Calculated with PBEsol in VASP, the formation energy and maximum atomic spin moment of 12 crystals that contain europium are listed here. The mean atomic masses are fixed by the formulas and were not calculated.

| crystal | formation energy (eV/atom) | mean atomic mass (u) | max. spin moment of an atom (μB) |
|---|---|---|---|
| EuTl2 (P6_3/mmc) | -0.39 | 187 | 6.62 |
| Eu6InAg (P-6m2) | -0.20 | 142 | 6.74 |
| SrEuAu2As2 (P-3m1) | -0.94 | 131 | 6.56 |
| EuInCdPd (F-43m) | -0.39 | 121 | 6.48 |
| EuGa2 (P6/mmm) | -0.60 | 97 | 6.52 |
| Ca2Eu2As2O (I4/mmm) | -1.77 | 79 | 6.61 |
| Eu3In2O5F2 (I4/mmm) | -2.50 | 67 | 6.72 |
| LiEuHfWO6 (F-43m) | -2.75 | 62 | 6.58 |
| BaEuZr2O6 (P4/mmm) | -3.34 | 57 | 6.64 |
| Li2Eu (cubic Laves) | 0.02 | 55 | 6.74 |
| EuH2 (Pnma) | -0.66 | 51 | 6.58 |
| EuZrC4 (C2/m) | -0.10 | 49 | 6.35 |

The highest formation energy is that of Li2Eu, at 0.02 eV/atom, and the lowest is that of BaEuZr2O6, at -3.34 eV/atom. Across these crystals, formation energy and mean atomic mass appear unrelated. The 4 crystals that contain oxygen have a mean formation energy of -2.59 eV/atom, the others one of -0.41 eV/atom.